For 14 crystals that contain tin, the band gaps given below were obtained from PBEsol0 calculations performed with VASP 6.6.1. Prior to these calculations, the geometries were relaxed with r2SCAN. Only the mean atomic mass is taken directly from the formula rather than from the calculations.

```
crystal       structure  band gap (eV)  mean atomic mass (u)
Si3SnO8            Cmmm            6.2                 27.58
Na4SnO3              Cc            3.3                 32.33
SnSiO4             P312            4.5                 35.13
SnSiO3             P2/c            4.1                 38.96
BaSrTiSnO6        F-43m            5.4                 48.75
Ba2TiSnO6         Fm-3m            5.3                 53.72
TiGeSn2Se4S4         C2            2.7                 66.84
BaSn2PbO6          Amm2            3.1                 67.79
Cu4Hg2GeSnS8       Amm2            1.6                 68.95
CdSnP2            P-4m2            1.2                 73.27
CdSnP2            I-42d            1.7                 73.27
Tl2SnCl6          Fm-3m            4.4                 82.24
CdCu2SnSe4        I-42m            1.1                 84.26
SnPb2Te2Se         Imm2            1.1                144.55
```

As a rule, though not without exceptions, crystals whose mean atomic mass is higher have a smaller band gap. An exception is Ba2TiSnO6: its mean atomic mass (53.72 u) is higher than that of Na4SnO3 (32.33 u), yet its band gap (5.3 eV) is larger than that of Na4SnO3 (3.3 eV). Tl2SnCl6 and TiGeSn2Se4S4 likewise do not follow the tendency. With 82.24 u, the mean atomic mass of Tl2SnCl6 is higher than the 66.84 u of TiGeSn2Se4S4, but its band gap (4.4 eV) is larger than that of TiGeSn2Se4S4 (2.7 eV). The 7 crystals that contain oxygen have a mean band gap of 4.6 eV, compared with 2.0 eV for the remainder.

Calculations of this kind do not establish whether all of these crystals can be made, and some of them exist only on paper.